### Computed lattice parameter a, band gap and formation energy for crystals of space group P-6m2

This table lists 7 crystals of space group P-6m2 with their lattice parameter a, band gap and formation energy. All values were calculated with PBEsol+SOC in VASP.

| crystal | a (Å) | band gap (eV) | formation energy (eV/atom) |
|---|---|---|---|
| NbWC2 | 2.9613 | 0.0 | -0.17 |
| TaNbC2 | 3.0327 | 0.0 | -0.19 |
| NbAlC2 | 3.0985 | 0.0 | 0.13 |
| HfNbC2 | 3.1156 | 0.0 | -0.17 |
| Mg4As2S | 4.4431 | 0.5 | -0.64 |
| Mg4As2Se | 4.5018 | 0.5 | -0.58 |
| Mg4As2Te | 4.6246 | 0.7 | -0.42 |

Across the table, a smaller band gap is mostly found in crystals whose formation energy is higher. One exception is Mg4As2Te: its formation energy is higher than that of Mg4As2S (-0.42 eV/atom against -0.64 eV/atom), yet its band gap is larger, at 0.7 eV against 0.5 eV. A mean formation energy of -0.10 eV/atom is found for the 4 crystals that contain niobium, and one of -0.55 eV/atom for all others. Of all entries, NbAlC2 has the highest formation energy (0.13 eV/atom) and Mg4As2S the lowest (-0.64 eV/atom). Along Mg4As2S -0.64 eV/atom, Mg4As2Se -0.58 eV/atom, Mg4As2Te -0.42 eV/atom, where one element moves down its group of the periodic table, the formation energy goes up at every step.